The volume per atom and transverse speed of sound shown here for 17 crystals of four elements come from SevenNet-0 calculations run in SevenNet.

```
crystal     structure  volume per atom (Å³)  transverse speed of sound (km/s)
BaSrIn2O5          Cm                16.988                              2.62
Al2Ga2SbP3         Pm                22.554                              2.80
ZrHfTi6N8        Amm2                10.282                              4.29
TiNbRuMo        F-43m                15.861                              1.82
HgSnTeSe         Ima2                29.969                              0.85
Li2TaNbO6        Amm2                14.671                              2.11
ZrTiNb2Si4         Pm                15.954                              3.17
ZnCd2HgS4        P3m1                24.917                              1.76
NiRuSiGe           Pm                13.742                              2.22
LiHfFeO4        I-4m2                11.697                              3.00
La4SnPb3O4       I4mm                24.875                              1.41
HfZn2SiO6          R3                10.254                              3.66
Sr3TiRu2O9       Cmmm                12.474                              3.30
K2TaNbO6       P4/mmm                13.227                              4.36
NbAlPb2O6      P4/mmm                12.679                              3.24
ZrHf2NbN4        P2/m                11.731                              2.88
Ba2LaAsO6       Fm-3m                15.317                              3.01
```

Of all entries, HgSnTeSe has the largest volume per atom, at 29.969 Å³, and HfZn2SiO6 the smallest, at 10.254 Å³. The table shows a tendency for a higher transverse speed of sound to go along with a smaller volume per atom. Compared with NiRuSiGe, ZrTiNb2Si4 has the higher transverse speed of sound (3.17 km/s against 2.22 km/s), yet its volume per atom, at 15.954 Å³ against 13.742 Å³, is larger. Similarly, the transverse speed of sound of K2TaNbO6 (4.36 km/s) is higher than that of LiHfFeO4 (3.00 km/s), and yet the volume per atom of K2TaNbO6, 13.227 Å³, is larger than the 11.697 Å³ of LiHfFeO4. The 4 crystals that contain hafnium have a mean volume per atom of 10.991 Å³, the others one of 17.941 Å³.